### Table of electron affinity, ionisation energy, energy above the bulk and mean nearest-neighbour distance for sheets that contain gallium

This table covers electron affinity, ionisation energy, energy above the bulk and mean nearest-neighbour distance for 6 sheets that contain gallium. The numbers come from calculations. They were run in the unnamed plane-wave code with rVV10.

| crystal | form | electron affinity (eV) | ionisation energy (eV) | energy above the bulk (J/m²) | mean nearest-neighbour distance (Å) |
|---|---|---|---|---|---|
| GaS | 2 layers | 4.42 | 6.0 | 0.320 | 2.374 |
| GaSe | single layer | 4.30 | 5.9 | 0.314 | 2.494 |
| TiGaCl6 | 2 layers | 5.37 | 5.7 | 0.250 | 2.419 |
| GaAsP2Se6 | 2 layers | 4.53 | 5.2 | 0.336 | 2.384 |
| Al2GaTe3 | single layer | 3.59 | 5.1 | 0.313 | 2.605 |
| Ga2AsI | single layer | 4.80 | 4.9 | 0.324 | 2.599 |

The top value of the mean nearest-neighbour distance belongs to Al2GaTe3: 2.605 Å. The bottom value belongs to GaS: 2.374 Å. Compare the ionisation energy with the mean nearest-neighbour distance. Crystals with a higher ionisation energy mostly have a smaller mean nearest-neighbour distance. This is a tendency, not a rule. An exception is GaSe compared with GaAsP2Se6. Its ionisation energy is higher: 5.9 eV versus 5.2 eV. Its mean nearest-neighbour distance is larger: 2.494 Å versus 2.384 Å.